## Table of product of resistivity and mean free path, Drude plasma energy, Young's modulus and lattice parameter a for crystals with the fcc structure

For 6 crystals with the fcc structure I have put together the product of resistivity and mean free path, Drude plasma energy, Young's modulus and lattice parameter a below. None of these numbers are measured. They come from r2SCAN calculations run in VASP 6.6.1.

```
crystal,resistivity × mean free path (×10⁻¹⁶ Ω m²),Drude plasma energy (eV),Young's modulus (GPa),a (Å)
Ir,3.7,10.69,591,3.85
Tc,3.5,10.60,371,3.85
Ti,5.9,5.66,107,4.11
Pb,8.2,9.49,32,5.00
La,8.0,5.44,27,5.28
Li,9.6,6.90,14,4.38
```

Of the crystals in the table, Ir has the highest Young's modulus (591 GPa) and Li the lowest Young's modulus (14 GPa). There is a tendency for a larger product of resistivity and mean free path to go with a lower Young's modulus. It is a tendency, not a strict rule. An example that does not fit is Ir, whose product of resistivity and mean free path of 3.7 ×10⁻¹⁶ Ω m² is larger than the 3.5 ×10⁻¹⁶ Ω m² of Tc, while its Young's modulus, at 591 GPa, is higher than the 371 GPa of Tc.